Results for crystals that contain scandium: linear thermal expansion coefficient at 300 K and formation energy

For 7 crystals that contain scandium, I calculated the linear thermal expansion coefficient at 300 K and formation energy with PET-OMAD-S as implemented in UPET. The results are collected in the following table.

```
crystal	linear thermal expansion at 300 K (×10⁻⁶/K)	formation energy (eV/atom)
ScAlAu2 (Heusler)	17.2	-0.734
Sc3Au2Pt (P-3m1)	14.6	-0.950
ScBi (rock salt)	14.4	-0.742
ScCuS2 (P3m1)	13.4	-1.358
Sc4SbP3 (Pm-3m)	10.1	-1.309
ScAlInN3 (P3m1)	9.5	-1.007
ScAlN2 (R3m)	3.8	-1.502
```

In general, the formation energy is higher where the linear thermal expansion coefficient at 300 K is larger, though not in every case. The tendency does not hold for ScCuS2 and ScAlInN3. The linear thermal expansion coefficient at 300 K of ScCuS2 is larger (13.4 ×10⁻⁶/K, against 9.5 ×10⁻⁶/K for ScAlInN3). Its formation energy is lower (-1.358 eV/atom, against -1.007 eV/atom).